Films with (110) faces: minimum direct gap, electron affinity and ionisation energy

Listed here are 6 films with (110) faces with their minimum direct gap, electron affinity and ionisation energy. All values were calculated with PW91 in PySCF 2.15.1. With PBE, the crystal structures had been relaxed prior to the calculations reported here.

| crystal | crystal structure | film | minimum direct gap (eV) | electron affinity (eV) | ionisation energy (eV) |
|---|---|---|---|---|---|
| Rb2BrCl(110) | P4/mmm | 5.8 Å | 3.831 | 1.67 | 5.5 |
| InCuSe2(110) | I-42d | 4.2 Å | 1.245 | 4.07 | 5.3 |
| SnPbTe2(110) | P4/mmm | 9.7 Å | 0.377 | 3.93 | 4.3 |
| SnSe2(110) | I-42d | 17.8 Å | 1.103 | 5.06 | 6.2 |
| CdTe(110) | zinc blende | 9.3 Å | 1.484 | 3.85 | 5.3 |
| AlSb(110) | zinc blende | 11.0 Å | 1.220 | 4.26 | 4.8 |

There is a tendency for the electron affinity to be smaller where the minimum direct gap is larger. For AlSb(110) and SnPbTe2(110), the tendency is reversed. Although AlSb(110) has the larger minimum direct gap (1.220 eV against 0.377 eV), its electron affinity of 4.26 eV is larger than that of SnPbTe2(110), 3.93 eV.